Crystals of space group I-42m: shear modulus, formation energy and bulk modulus

The table lists shear modulus, formation energy and bulk modulus for 10 crystals of space group I-42m, calculated with r2SCAN in the unnamed plane-wave code. The mean atomic mass in the table comes from the formula of each crystal rather than from the calculations.

```
crystal     shear modulus (GPa)  formation energy (eV/atom)  mean atomic mass (u)  bulk modulus (GPa)
Ca2GaAgSe4                 5.51                      -1.243                  71.7                42.1
Ag2HgSiTe4                14.41                      -0.136                 119.4                44.4
In4GeSb2Se                21.75                      -0.273                 106.8                45.0
Au2HgSiTe4                15.71                      -0.070                 141.6                52.1
Ga4GeSb2Se                34.39                      -0.267                  84.3                55.2
Al4GeSb2Se                33.52                      -0.326                  62.9                57.9
Li4CuAg3S4                20.64                      -0.792                  45.3                60.3
ZnGa2SiAs4                48.18                      -0.370                  66.6                74.5
Cu2ZnSnS4                 31.88                      -0.591                  54.9                77.5
Cu3AsS4                   35.57                      -0.307                  49.2                82.1
```

There is a general tendency for a higher mean atomic mass to go with a higher formation energy. The tendency does not hold for Ca2GaAgSe4 and Cu3AsS4. Although the mean atomic mass of Ca2GaAgSe4 is higher (71.7 u compared with 49.2 u), its formation energy of -1.243 eV/atom is lower than the -0.307 eV/atom of Cu3AsS4. Among these crystals, Au2HgSiTe4 has the highest formation energy, -0.070 eV/atom, and Ca2GaAgSe4 has the lowest, -1.243 eV/atom.